### Computed Debye temperature and lattice parameter a across crystals of space group Pnnm that contain nitrogen

For 7 crystals of space group Pnnm that contain nitrogen, Debye temperature and lattice parameter a were computed with UPET 0.3.1 at the PET-MAD-S 1.6 level and are collected below.

```json
[
  {"crystal": "RuMoN2", "elastic Debye temperature (K)": 566.5, "a (Å)": 4.8810},
  {"crystal": "TaMoN2", "elastic Debye temperature (K)": 574.4, "a (Å)": 4.9610},
  {"crystal": "HfMoN2", "elastic Debye temperature (K)": 577.0, "a (Å)": 5.1275},
  {"crystal": "ZrMoN2", "elastic Debye temperature (K)": 650.8, "a (Å)": 5.1534},
  {"crystal": "NbMoN2", "elastic Debye temperature (K)": 709.1, "a (Å)": 4.9962},
  {"crystal": "TiMoN2", "elastic Debye temperature (K)": 715.0, "a (Å)": 4.9813},
  {"crystal": "VMoN2", "elastic Debye temperature (K)": 782.5, "a (Å)": 4.8680}
]
```

No clear relation between lattice parameter a and Debye temperature is apparent in this table. Down the group in the series TiMoN2 4.9813 Å, ZrMoN2 5.1534 Å, HfMoN2 5.1275 Å, lattice parameter a does not change in one direction throughout.